## A table of films that contain mercury with their work function, mean nearest-neighbour distance and surface energy

Here are 6 films that contain mercury. For each one the table gives the work function, mean nearest-neighbour distance and surface energy. These are calculated values, from PBE runs in Quantum ESPRESSO 7.5.

```
crystal        crystal structure    film  work function (eV)  mean nearest-neighbour distance (Å)  surface energy (J/m²)
SrHg(110)              CsCl type  14.2 Å                 2.9                                3.418                   0.49
NaHg2(10-10)              P6/mmm   4.5 Å                 3.4                                3.170                   0.32
NaHg(001)                   Cmcm   8.0 Å                 2.9                                3.140                   0.26
MgHg2(100)                I4/mmm   5.9 Å                 3.9                                2.963                   0.46
LiMgHgPd(110)              F-43m   9.2 Å                 4.0                                2.767                   0.83
HgPd2Pt(010)                C2/m   5.8 Å                 4.8                                2.730                   1.26
```

Crystals with a larger mean nearest-neighbour distance tend to have a smaller work function. The rule is not strict. NaHg2(10-10) and NaHg(001) break the pattern. With 3.170 Å against 3.140 Å, NaHg2(10-10) has the larger mean nearest-neighbour distance. Its work function of 3.4 eV is larger than the 2.9 eV of NaHg(001).